# The mean nearest-neighbour distance, density of states near the Fermi level and density of crystals of space group I4/mmm that contain germanium from calculation

Gathered in the table are 6 crystals of space group I4/mmm that contain germanium, together with their mean nearest-neighbour distance, density of states near the Fermi level and density as calculated with the unnamed plane-wave code using HSE06. The mean atomic mass given in the table is not a calculated result but follows directly from the chemical formula.

\begin{tabular}{lrrrr}
\hline
crystal & mean nearest-neighbour distance (Å) & DOS within 0.2 eV of the Fermi level (states/eV per atom) & mean atomic mass (u) & density (g/cm³) \\
\hline
Sc2Zn4FeGe2 & 2.63 & 0.32 & 61.39 & 5.86 \\
Sc2Al4FeGe2 & 2.56 & 0.34 & 44.33 & 4.36 \\
SrNi2Ge2 & 2.54 & 0.43 & 70.05 & 6.49 \\
SrAg2Ge2 & 2.73 & 0.27 & 89.72 & 6.86 \\
SrPd2Ge2 & 2.69 & 0.45 & 89.14 & 7.41 \\
SrCu2Ge2 & 2.65 & 0.27 & 71.99 & 6.39 \\
\hline
\end{tabular}

In most of these crystals a higher mean atomic mass is matched by a larger mean nearest-neighbour distance, although this holds as a tendency rather than a rule. One pair that goes against it is SrNi2Ge2 and Sc2Zn4FeGe2. Although SrNi2Ge2 has the higher mean atomic mass, 70.05 u compared with 61.39 u, its mean nearest-neighbour distance of 2.54 Å is smaller than the 2.63 Å of Sc2Zn4FeGe2.